# Crystals that contain lead: density, formation energy and volume per atom

VASP 6.6.1 was used with PBEsol to calculate the density, formation energy and volume per atom of the 8 crystals that contain lead tabulated below. Mean atomic mass depends only on the formula, so it is listed as given rather than computed.

| crystal | structure | density (g/cm³) | formation energy (eV/atom) | volume per atom (Å³) | mean atomic mass (u) |
|---|---|---|---|---|---|
| SnPbO3 | R3c | 9.10 | -1.4999 | 13.64 | 74.78 |
| Pb5As3H | P6_3/mcm | 9.80 | 0.1097 | 23.74 | 140.20 |
| Hg2Pb2Te3Se | Pm | 8.04 | -0.2222 | 32.99 | 159.67 |
| SnPb2C | P-4m2 | 8.62 | 0.9195 | 26.24 | 136.28 |
| Ba2PbAs2 | Cmc2_1 | 6.30 | -0.8311 | 33.28 | 126.34 |
| CuSn2Pb2 | Ccc2 | 9.51 | 0.0464 | 24.99 | 143.07 |
| TiRu2PbO6 | R3 | 8.00 | -1.4734 | 11.48 | 55.32 |
| ZrTiPb2O6 | P4mm | 7.97 | -2.4928 | 13.54 | 64.95 |

On the whole, mean atomic mass and volume per atom rise together: where the mean atomic mass is higher, the volume per atom tends to be larger as well. CuSn2Pb2 and Ba2PbAs2 go against this tendency. The mean atomic mass of CuSn2Pb2 is higher (143.07 u compared with 126.34 u), but its volume per atom, at 24.99 Å³, is smaller than the 33.28 Å³ of Ba2PbAs2. The values of volume per atom span from 11.48 Å³ (TiRu2PbO6) up to 33.28 Å³ (Ba2PbAs2).